FLEUR was used with PBEsol to calculate the maximum atomic spin moments of 11 crystals that contain manganese. The table gives the results. All structures had first been relaxed with PBE. The mean atomic mass is not a calculated result. It follows from the formula.

| crystal | structure | max. spin moment of an atom (μB) | mean atomic mass (u) |
|---|---|---|---|
| TiMnO3 | R-3 | 4.30 | 30.2 |
| Mn3ZnF8 | P2/m | 4.50 | 31.8 |
| MnFeB2 | Pmn2_1 | 1.78 | 33.1 |
| MnFeCoNi9 | P4mm | 3.26 | 58.2 |
| Mn2Al4NiHg | Pmmm | 2.44 | 59.6 |
| Mn5Ga3 | P6_3/mcm | 3.05 | 60.5 |
| MnAlInCo | Imma | 2.54 | 63.9 |
| MnInNi2 | P4/mmm | 3.41 | 71.8 |
| MnCdSe2 | R-3m | 4.29 | 81.3 |
| MnPdSb | I-4m2 | 3.97 | 94.4 |
| MnCo2RuPb2 | P-3m1 | 3.49 | 114.7 |

For Mn3ZnF8, the maximum atomic spin moment is 4.50 μB. No other crystal here reaches that. At the other end stands MnFeB2, with 1.78 μB. The mean atomic mass and the maximum atomic spin moment are not clearly related here.